**Calculated volume per atom and formation energy for crystals of space group Pmn2_1 that contain oxygen**

This table holds the calculated volume per atom and formation energy of 9 crystals of space group Pmn2_1 that contain oxygen. The calculations were done in SevenNet at the SevenNet-l3i5 level. The column with the mean atomic mass needs no calculation, since the formula alone determines it.

```
crystal	volume per atom (Å³)	mean atomic mass (u)	formation energy (eV/atom)
SnSiO4	10.188	35.1	-1.982
SrIr2PbO6	12.827	77.5	-1.164
TiCO4	13.637	20.6	-1.508
CaSO4	13.651	22.7	-2.180
ZnSiO3	14.202	28.3	-2.081
Ca2Zr2SO5	14.886	37.5	-2.948
ScTaO4	19.911	48.3	-3.120
YTaO4	22.419	55.6	-3.125
LaTaO4	24.645	64.0	-3.094
```

Of all crystals here, SnSiO4 comes out with the smallest volume per atom, 10.188 Å³. At the other end is LaTaO4, with 24.645 Å³. The volume per atom and the formation energy tend to move in opposite directions: where the volume per atom is larger, the formation energy is usually lower. SrIr2PbO6 and SnSiO4 go against this tendency. With a volume per atom of 12.827 Å³, SrIr2PbO6 is above SnSiO4 (10.188 Å³), while the formation energy of SrIr2PbO6, -1.164 eV/atom, is higher than that of SnSiO4, -1.982 eV/atom. The 3 crystals that contain tantalum have a mean volume per atom of 22.325 Å³, while the others average 13.232 Å³. Going down the group in the series ScTaO4 19.911 Å³, YTaO4 22.419 Å³, LaTaO4 24.645 Å³, the volume per atom rises at every step.